### Calculated density, Debye temperature, effective hole mass and shear modulus for crystals that contain magnesium

Calculations with vdW-DF-cx in SIESTA 5.4.2 give the density, Debye temperature, effective hole mass and shear modulus of the 7 crystals that contain magnesium shown in the table.

```
crystal        structure  density (g/cm³)  elastic Debye temperature (K)  hole mass (mₑ)  shear modulus (GPa)
MgHgS2               R3m              4.9                         190.44           0.275                13.20
SrMgGe      half-Heusler              3.6                         244.55           1.837                18.11
MgZn4Se2S3           R3m              4.1                         285.96           0.368                23.44
MgTe           rock salt              4.7                         294.19           0.297                33.71
Mg3Te2Se            Immm              4.6                         322.39           0.526                37.05
MgCdGe2P4            I-4              3.7                         338.99           0.225                30.91
CaMgGe      half-Heusler              2.9                         346.74           1.024                28.45
```

The shear modulus ranges from 13.20 GPa for MgHgS2 to 37.05 GPa for Mg3Te2Se. The shear modulus and the Debye temperature tend to rise together: where the shear modulus is higher, the Debye temperature is usually higher too. An exception: MgTe has a higher shear modulus than CaMgGe (33.71 GPa and 28.45 GPa), but the Debye temperature of MgTe, 294.19 K, is lower than that of CaMgGe, 346.74 K.